This table covers 13 films that contain sulfur. For each, it gives the electron affinity, ionisation energy and minimum direct gap. We calculated them with WC in GPAW. All structures were first relaxed with r2SCAN. The calculations here used those structures.

| crystal | crystal structure | film | electron affinity (eV) | ionisation energy (eV) | minimum direct gap (eV) |
|---|---|---|---|---|---|
| BeS(110) | zinc blende | 10.3 Å | 1.988 | 6.47 | 4.7 |
| Zn2BeSeS2(11-20) | P3m1 | 3.7 Å | 2.781 | 6.26 | 3.5 |
| MgS(10-10) | wurtzite | 10.5 Å | 3.329 | 6.43 | 3.2 |
| MgBeHgS3(11-20) | P3m1 | 3.9 Å | 3.318 | 5.93 | 2.6 |
| PbSO3(010) | P2_1/m | 8.0 Å | 3.286 | 5.65 | 2.4 |
| ZnPbS2(11-20) | R3m | 7.8 Å | 3.495 | 5.16 | 1.9 |
| Cd3TeSeS(100) | Imm2 | 4.4 Å | 3.779 | 5.41 | 1.6 |
| Pb2SeS(100) | P4/nmm | 6.4 Å | 3.765 | 4.50 | 1.2 |
| PbSbS2Br(100) | C2/m | 13.7 Å | 4.173 | 5.14 | 1.0 |
| Ag2S3(100) | Fdd2 | 15.0 Å | 4.389 | 5.29 | 1.0 |
| Zn4TeSe2S(100) | I-42m | 11.4 Å | 3.950 | 4.68 | 0.8 |
| Pb4Te3S(100) | C2/m | 21.8 Å | 4.386 | 5.10 | 0.8 |
| PbS(001) | rock salt | 14.9 Å | 3.489 | 4.25 | 0.8 |

Crystals with a higher ionisation energy mostly have a larger minimum direct gap as well. Pb4Te3S(100) and Pb2SeS(100) go against this trend. Pb4Te3S(100) has the higher ionisation energy of the two, 5.10 eV against 4.50 eV. Yet its minimum direct gap is smaller: 0.8 eV against 1.2 eV.